For 9 point defects in crystals that contain oxygen we calculated the defect formation energy, outward shift of the neighbours and maximum shift of a host atom with SevenNet-l3i5, using SevenNet, and the results are collected in the table below.

```json
[
  {"crystal": "ZrTi2O", "crystal structure": "Cmmm", "defect": "Zr vacancy (4-fold site), cell of 31 atoms", "defect formation energy (eV)": 1.411, "mean outward shift of neighbours (Å)": 0.06, "max. shift of a host atom (Å)": 0.08},
  {"crystal": "ScTaO4", "crystal structure": "Cmmm", "defect": "Sc-on-Ta antisite, cell of 24 atoms", "defect formation energy (eV)": 3.035, "mean outward shift of neighbours (Å)": 0.10, "max. shift of a host atom (Å)": 0.12},
  {"crystal": "ZrHfCd2O6", "crystal structure": "R3", "defect": "O vacancy (4-fold site), cell of 29 atoms", "defect formation energy (eV)": 3.486, "mean outward shift of neighbours (Å)": -0.19, "max. shift of a host atom (Å)": 0.61},
  {"crystal": "Mg2Zn3CdO6", "crystal structure": "Cm", "defect": "Cd-on-Mg antisite (site 1 of 2), cell of 24 atoms", "defect formation energy (eV)": 3.493, "mean outward shift of neighbours (Å)": 0.17, "max. shift of a host atom (Å)": 0.20},
  {"crystal": "ZnCdO2", "crystal structure": "P-4m2", "defect": "Zn vacancy, cell of 31 atoms", "defect formation energy (eV)": 4.853, "mean outward shift of neighbours (Å)": 0.43, "max. shift of a host atom (Å)": 0.43},
  {"crystal": "Li2TaNbO6", "crystal structure": "Amm2", "defect": "O vacancy (next to 1 Li, 1 Nb and 1 Ta), cell of 29 atoms", "defect formation energy (eV)": 5.077, "mean outward shift of neighbours (Å)": 0.18, "max. shift of a host atom (Å)": 0.35},
  {"crystal": "NaMgBO3", "crystal structure": "C2/c", "defect": "O vacancy (5-fold site), cell of 35 atoms", "defect formation energy (eV)": 6.210, "mean outward shift of neighbours (Å)": -0.16, "max. shift of a host atom (Å)": 0.16},
  {"crystal": "SrBe3O4", "crystal structure": "P-62c", "defect": "O vacancy (5-fold site), cell of 47 atoms", "defect formation energy (eV)": 6.728, "mean outward shift of neighbours (Å)": -0.12, "max. shift of a host atom (Å)": 0.12},
  {"crystal": "Y2TaNbO8", "crystal structure": "C2", "defect": "Y vacancy (site 2 of 2), cell of 23 atoms", "defect formation energy (eV)": 14.093, "mean outward shift of neighbours (Å)": 0.18, "max. shift of a host atom (Å)": 0.44}
]
```

Of all the crystals listed, the Zn vacancy in ZnCdO2 has the largest outward shift of the neighbours (0.43 Å) and the O vacancy in ZrHfCd2O6 the smallest (-0.19 Å). Across this set, knowing the maximum shift of a host atom of a crystal says little about its outward shift of the neighbours. The defects are neutral, and their energies are for atoms exchanged with the pure elements.